Calculated minimum direct gaps for crystals of space group C2

Below you will find 6 crystals of space group C2. Their minimum direct gaps were calculated with r2SCAN+rVV10, and VASP was the program used. As a preparation step, all crystal structures were relaxed with r2SCAN+D3(BJ). Unlike the other columns, the mean atomic mass comes from the formula alone, not from the calculations. These results do not tell us which of the crystals can be made. Some of them have only ever existed on paper.

```json
[
  {"crystal": "CuSbP2Se6", "mean atomic mass (u)": 72, "minimum direct gap (eV)": 1.16},
  {"crystal": "AgSbP2Se6", "mean atomic mass (u)": 77, "minimum direct gap (eV)": 1.37},
  {"crystal": "B2AsN", "mean atomic mass (u)": 28, "minimum direct gap (eV)": 1.77},
  {"crystal": "NaSbP2Se6", "mean atomic mass (u)": 68, "minimum direct gap (eV)": 1.59},
  {"crystal": "ZnGeCl6", "mean atomic mass (u)": 44, "minimum direct gap (eV)": 2.93},
  {"crystal": "AuSbP2Se6", "mean atomic mass (u)": 85, "minimum direct gap (eV)": 1.38}
]
```

One trend stands out: when the minimum direct gap is larger, the mean atomic mass is in most cases lower. Looking closely, AuSbP2Se6 and CuSbP2Se6 do not fit the pattern. The minimum direct gap is 1.38 eV for AuSbP2Se6 and 1.16 eV for CuSbP2Se6, while the mean atomic mass is 85 u for AuSbP2Se6 and 72 u for CuSbP2Se6, so the mean atomic mass of AuSbP2Se6 is higher. A clear trend appears in CuSbP2Se6 1.16 eV, AgSbP2Se6 1.37 eV, AuSbP2Se6 1.38 eV. Going down the group for the one element that changes, the minimum direct gap goes up at every step.